### Computed ionisation energy, electron affinity and band gap for films that contain chlorine

I've put the ionisation energy, electron affinity and band gap of 9 films that contain chlorine into the table below. The figures come from SCAN calculations run in VASP 6.6.1. These calculations start from structures relaxed earlier with PBEsol.

```
crystal          crystal structure                    film  ionisation energy (eV)  electron affinity (eV)  band gap (eV)
Mg2AsCl(11-20)                 R3m                   6.5 Å                    4.73                     3.8          0.966
LiInAsCl(11-20)                R3m                   6.3 Å                    5.25                     3.9          1.304
Rb2PdCl6(111)                Fm-3m                  22.7 Å                    7.02                     5.5          1.551
Na4H2ICl(11-20)                  –   7 Å, I at the surface                    5.55                     1.7          3.882
Na2HCl(11-20)                    –  7 Å, Cl at the surface                    5.04                     1.1          3.909
KTlCl2(10-10)                P-3m1                  15.0 Å                    6.39                     2.3          4.130
RbGeCl3(100)                P2_1/m                   5.5 Å                    6.62                     2.3          4.292
Mg3H2Cl4(100)                    –  7 Å, Cl at the surface                    7.78                     2.7          5.049
NaCl(001)                rock salt                   8.4 Å                    7.06                     1.2          5.892
```

The band gap is largest for NaCl(001), at 5.892 eV, and smallest for Mg2AsCl(11-20), at 0.966 eV. There is a general tendency for the ionisation energy to be higher where the band gap is larger. There are exceptions, such as Na2HCl(11-20) compared with Rb2PdCl6(111). The band gap is larger for Na2HCl(11-20), at 3.909 eV rather than 1.551 eV, and yet the ionisation energy is lower, at 5.04 eV rather than 7.02 eV. Split the table into the 3 crystals that contain sodium and the rest, and the mean band gap is 4.561 eV in the first group and 2.882 eV in the second.